**Films that contain zinc: minimum direct gap and ionisation energy**

The table that follows gathers 11 films that contain zinc together with their minimum direct gap and ionisation energy. The values are not measured but calculated, with HSE06@PBE as implemented in GPAW 26.7.0. The geometries come from an earlier relaxation with PBE.

| crystal | crystal structure | film | minimum direct gap (eV) | ionisation energy (eV) |
|---|---|---|---|---|
| LiZnN(110) | half-Heusler | 10.4 Å | 1.5 | 4.66 |
| ZnSb(001) | Pbca | 12.3 Å | 1.0 | 4.84 |
| Mg4ZnS5(100) | C2/m | 21.2 Å | 2.4 | 5.77 |
| ZnGeP2(110) | I-42d | 5.8 Å | 1.0 | 5.88 |
| Mg2Zn8Te5S5(11-20) | – | 8 Å, Te at the surface | 3.1 | 6.17 |
| ZnHgS2(11-20) | R3m | 6.0 Å | 2.4 | 6.59 |
| MgZnSe2(11-20) | P3m1 | 8.3 Å | 3.2 | 6.64 |
| ZnCdO2(010) | Pmc2_1 | 18.2 Å | 1.5 | 6.87 |
| MgZn4S5(11-20) | – | 8 Å, S at the surface | 3.7 | 7.00 |
| ZnS(11-20) | wurtzite | 7.7 Å | 3.8 | 7.06 |
| ZnSO4(100) | I-4 | 10.0 Å | 6.2 | 9.72 |

I find ZnCdO2(010) and MgZn4S5(11-20) almost equal in ionisation energy (6.87 eV and 7.00 eV), yet far apart in minimum direct gap (1.5 eV and 3.7 eV). I find that ionisation energy and minimum direct gap tend to rise together: where the ionisation energy is higher, the minimum direct gap is usually larger as well. I note an exception in ZnCdO2(010) and Mg2Zn8Te5S5(11-20). Although ZnCdO2(010) has a higher ionisation energy (6.87 eV) than Mg2Zn8Te5S5(11-20) (6.17 eV), its minimum direct gap of 1.5 eV is smaller than the 3.1 eV found for Mg2Zn8Te5S5(11-20). Averaged over the 6 crystals that contain sulfur, the minimum direct gap is 3.6 eV. For the remaining crystals the mean is 1.6 eV.